Calculated formation energies of crystals that contain molybdenum

Using CP2K, the formation energies of 11 crystals that contain molybdenum were calculated with PBE. The results are tabulated below. Unlike the other columns, the mean atomic mass follows from the formula alone.

```
crystal,structure,formation energy (eV/atom),mean atomic mass (u)
ReMoC2S2,P2/m,0.488,62
Hf2MoSiN4,P4mm,-0.936,67
HfTi2Mo3N6,P3m1,-0.943,54
MoTeO6,Cmmm,-1.035,40
ReMoO6,P42_12,-1.776,47
SrCaWMoO8,I-4,-2.628,45
MoSiGe,P2_1/m,-0.304,66
NbMoSi,P-62m,-0.535,72
V3Co4MoSi4,P-43m,-0.435,50
AgMo2BiO8,I-4,-1.559,53
WMo4,R-3m,0.387,114
```

Of the listed crystals, ReMoC2S2 has the highest formation energy, at 0.488 eV/atom, and SrCaWMoO8 the lowest, at −2.628 eV/atom. Where the formation energy is higher, the mean atomic mass is usually higher too. One exception is given by ReMoC2S2 and NbMoSi, with values of formation energy of 0.488 eV/atom and −0.535 eV/atom and values of mean atomic mass of 62 u and 72 u. Here the crystal with the higher formation energy, ReMoC2S2, has the lower mean atomic mass. Another exception is found for MoTeO6 and ReMoO6. Although MoTeO6 has the higher formation energy (−1.035 eV/atom against −1.776 eV/atom), its mean atomic mass of 40 u is lower than that of ReMoO6 (47 u). The mean formation energy is −1.750 eV/atom for the 4 crystals that contain oxygen and −0.325 eV/atom for all others. Calculations of this kind do not establish that every one of these crystals can be made. Some of them exist only on paper.